This table covers 8 crystals that contain gallium. The columns give band gap, formation energy and mean nearest-neighbour distance, calculated with LDA in VASP. The mean atomic mass follows directly from the formula. It was not calculated.

| crystal | structure | band gap (eV) | formation energy (eV/atom) | mean atomic mass (u) | mean nearest-neighbour distance (Å) |
|---|---|---|---|---|---|
| YScAlGaN4 | Pm | 1.9 | -1.50 | 35.8 | 1.956 |
| Al2Ga3BN6 | Cm | 3.2 | -1.08 | 29.8 | 1.785 |
| GaAlN2 | P-6m2 | 2.1 | -1.08 | 31.2 | 1.897 |
| AlGaS3 | R3c | 1.6 | -0.94 | 38.6 | 2.354 |
| GaIn5As2P4 | Pm | 0.2 | -0.22 | 76.5 | 2.481 |
| Al2Ga3Sb3As2 | R3m | 0.0 | -0.20 | 77.8 | 2.525 |
| Ga4Fe2WMoGe4 | I-42m | 0.0 | -0.03 | 80.1 | 2.492 |
| MnCrGa2 | Heusler | 0.0 | 0.07 | 61.6 | 2.522 |

The formation energy is highest for MnCrGa2 (0.07 eV/atom) and lowest for YScAlGaN4 (-1.50 eV/atom). Where the formation energy is higher, the band gap is mostly smaller. Compare Al2Ga3BN6 and YScAlGaN4. For Al2Ga3BN6, the formation energy is -1.08 eV/atom, for YScAlGaN4 it is -1.50 eV/atom. So the formation energy of Al2Ga3BN6 is higher. But the band gap of Al2Ga3BN6, 3.2 eV, is larger than that of YScAlGaN4, 1.9 eV. The mean formation energy is -1.22 eV/atom for the 3 crystals that contain nitrogen. It is -0.26 eV/atom for the rest.